We report the density and volume per atom of 8 crystals that contain copper, calculated at the LDA level with VASP. The mean atomic mass comes from the formula alone and needs no calculation.

```
crystal,structure,mean atomic mass (u),density (g/cm³),volume per atom (Å³)
CuO2,Cmcm,32,6.00,8.8
CuO,P4_2/mmc,40,6.40,10.3
TaCuN2,R-3m,68,9.44,12.0
ZrCu5,F-43m,68,8.95,12.7
CuPt,R-3m,129,16.37,13.1
ScInCu4,F-43m,69,8.38,13.7
CuAu3,Cu3Au type,164,17.73,15.3
CuI,P4/nmm,95,6.49,24.4
```

- In this set, the volume per atom spans 8.8 Å³ (CuO2) to 24.4 Å³ (CuI).
- Crystals with a higher mean atomic mass tend to have a larger volume per atom as well.
- For CuPt and ScInCu4 the pattern is reversed: CuPt leads in mean atomic mass (129 u against 69 u), yet its volume per atom is smaller (13.1 Å³ against 13.7 Å³).